**Calculated lattice parameter a, bulk modulus, Debye temperature and minimum optical phonon frequency for crystals of space group P3m1 that contain carbon**

Here are lattice parameter a, bulk modulus, Debye temperature and minimum optical phonon frequency for 14 crystals of space group P3m1 that contain carbon. Every value was calculated with PET-OMAD-S, using UPET 0.3.1.

\begin{tabular}{lrrrr}
\hline
crystal & a (Å) & bulk modulus (GPa) & elastic Debye temperature (K) & min. optical phonon at Γ (cm⁻¹) \\
\hline
TaW5CN5 & 3.211 & 274 & 213 & 37 \\
Ta3VC2N2 & 2.924 & 295 & 556 & 86 \\
HfWC & 3.107 & 222 & 362 & 113 \\
ZrGeC2 & 3.425 & 148 & 411 & 106 \\
HfWMoC3 & 3.156 & 290 & 507 & 90 \\
TaNb3Si2C6 & 3.270 & 202 & 472 & 44 \\
V3Al2WC2 & 2.917 & 177 & 585 & 85 \\
GePb5C4 & 3.784 & 72 & 199 & 22 \\
Zr2HfCN2 & 3.235 & 234 & 576 & 124 \\
HfMoAsC & 3.128 & 192 & 424 & 116 \\
TiMoCN & 2.895 & 283 & 722 & 116 \\
TaSi3Ge3C & 3.770 & 101 & 354 & 51 \\
ZrNb3Al2C2 & 3.137 & 149 & 538 & 77 \\
Hf2NbCN2 & 3.187 & 257 & 542 & 104 \\
\hline
\end{tabular}

For TiMoCN the lattice parameter a is 2.895 Å, the smallest in the set, whereas GePb5C4 reaches 3.784 Å, the largest. Crystals with a larger lattice parameter a mostly have a lower Debye temperature, though not in every case. An exception shows up with Zr2HfCN2, whose lattice parameter a of 3.235 Å is larger than that of HfWC (3.107 Å). Its Debye temperature, 576 K, is nonetheless higher than the 362 K of HfWC. If you take the 3 crystals that contain germanium, their lattice parameter a averages 3.660 Å, while the rest come to 3.106 Å. With lattice parameter a values of 3.211 Å and 3.187 Å, TaW5CN5 and Hf2NbCN2 are nearly matched, whereas their Debye temperature comes out at 213 K and 542 K.